Band gap, ionisation energy and electron affinity in a set of single layers

The table lists 9 single layers. For each, it gives the band gap, ionisation energy and electron affinity. All values were calculated with r2SCAN+rVV10 in the unnamed code. The crystal structures were relaxed beforehand with PBE+D3(BJ).

\begin{tabular}{lrrr}
\hline
crystal & band gap (eV) & ionisation energy (eV) & electron affinity (eV) \\
\hline
MnBi2Te4 & 1.02 & 4.97 & 3.958 \\
Sb2Se3 & 1.04 & 5.36 & 4.319 \\
Ga3Te2Se & 1.88 & 5.36 & 3.478 \\
VBrO & 0.21 & 5.43 & 5.224 \\
NiPS3 & 0.81 & 5.66 & 4.848 \\
Zr3HfSe8 & 0.68 & 5.87 & 5.184 \\
TaNbWS6 & 0.20 & 6.01 & 5.805 \\
As2O3 & 4.67 & 6.38 & 1.710 \\
CaCdI4 & 2.89 & 6.87 & 3.977 \\
\hline
\end{tabular}

In this set, the band gap does not follow the ionisation energy in any clear way. CaCdI4 has the highest ionisation energy in the table, at 6.87 eV. MnBi2Te4 has the lowest, at 4.97 eV.